For 10 crystals that contain nickel, the mean nearest-neighbour distance and density were calculated with revPBE, using SIESTA, and the results are collected in the following table. The mean atomic mass is not a result of the calculations but follows directly from the chemical formula.

| crystal | mean nearest-neighbour distance (Å) | mean atomic mass (u) | density (g/cm³) |
|---|---|---|---|
| NiIrSi (P6_3/mmc) | 2.4251 | 93 | 12.355 |
| TiZn2Ni2Au (P4mm) | 2.5874 | 82 | 9.657 |
| In2Ni3Cu2Ag (Pmm2) | 2.6297 | 80 | 9.028 |
| Al2Ni2CuIr (P-4m2) | 2.4757 | 71 | 7.558 |
| YNi2 (cubic Laves) | 2.6885 | 69 | 7.371 |
| NiPdSi (P6_3/mmc) | 2.4536 | 64 | 8.246 |
| ZnNi3C (Pm-3m) | 2.0556 | 51 | 7.691 |
| CoNi7Si4 (P-3m1) | 2.3536 | 49 | 7.168 |
| AlNi (R-3m) | 2.5158 | 43 | 5.609 |
| VNi4Si10 (R-3m) | 2.3666 | 38 | 4.464 |

Of the crystals listed, NiIrSi has the highest density (12.355 g/cm³), while VNi4Si10 has the lowest density (4.464 g/cm³). A tendency can be seen in the table: where the density is higher, the mean atomic mass is usually higher too. An exception to this is found in NiPdSi and Al2Ni2CuIr. The density of NiPdSi is higher (8.246 g/cm³ against 7.558 g/cm³), yet its mean atomic mass is lower, at 64 u compared with 71 u. The atoms of Al2Ni2CuIr are heavier than those of NiPdSi, yet Al2Ni2CuIr has the lower density. The reason is that they take up more room (15.64 Å³ against 12.97 Å³), and density is the mean atomic mass divided by the volume per atom.

With revPBE, volumes are usually slightly overestimated, and the densities slightly underestimated. The calculations do not decide whether all the crystals can be made, and some of them have not been made at all.